**C-axis product of resistivity and mean free path, transverse speed of sound and c-axis Drude plasma energy of crystals that contain hafnium**

We calculate the c-axis product of resistivity and mean free path, transverse speed of sound and c-axis Drude plasma energy of 7 crystals that contain hafnium with PBEsol in VASP and collect the values in the table below.

```
crystal  structure  c-axis product of resistivity and mean free path (×10⁻¹⁶ Ω m²)  transverse speed of sound (km/s)  c-axis Drude plasma energy (eV)
Zr2HfN3      P-3m1                                                            7.96                             4.154                             8.02
Hf2TaC3     I4/mmm                                                           12.18                             4.029                             5.79
HfNb2N3     I4/mmm                                                           18.10                             3.600                             4.22
Hf2CO        P-3m1                                                           11.58                             3.162                             4.50
HfNbN       P4/nmm                                                           17.17                             3.144                             3.91
HfNiGe      P6_3mc                                                           44.78                             2.880                             1.54
HfTaN       P4/nmm                                                           31.95                             2.412                             2.66
```

The transverse speed of sound ranges from 2.412 km/s for HfTaN to 4.154 km/s for Zr2HfN3. In most pairs of crystals, the one with the higher c-axis Drude plasma energy also has the higher transverse speed of sound. Hf2CO and HfNb2N3 go against this tendency: Hf2CO has the higher c-axis Drude plasma energy (4.50 eV against 4.22 eV), yet its transverse speed of sound is lower (3.162 km/s against 3.600 km/s).